The following table summarizes the longitudinal speed of sound and band gap of 8 crystals that contain scandium, as calculated with VASP at the LDA level.

```
crystal    structure  longitudinal speed of sound (km/s)  band gap (eV)
Sc5GaN6        P-62m                               8.178            0.6
ScInCu2      Heusler                               5.000            0.0
ScAs       rock salt                               5.898            0.0
ScAlO3           R-3                               9.451            4.5
Sc6In2CN       Fm-3m                               6.930            0.0
ScAlO3           R3c                               9.097            4.7
ScInCu2O4       P2/m                               6.008            1.5
Sc2AlInN4       Pmmm                               8.723            0.7
```

A higher longitudinal speed of sound is generally accompanied by a larger band gap, although the trend is not strict. This tendency does not hold for Sc5GaN6 and ScInCu2O4. Although Sc5GaN6 has the higher longitudinal speed of sound of the two (8.178 km/s against 6.008 km/s), its band gap, 0.6 eV, is smaller than that of ScInCu2O4, 1.5 eV. The lowest longitudinal speed of sound is obtained for ScInCu2, with 5.000 km/s, and the highest for ScAlO3 (R-3), with 9.451 km/s.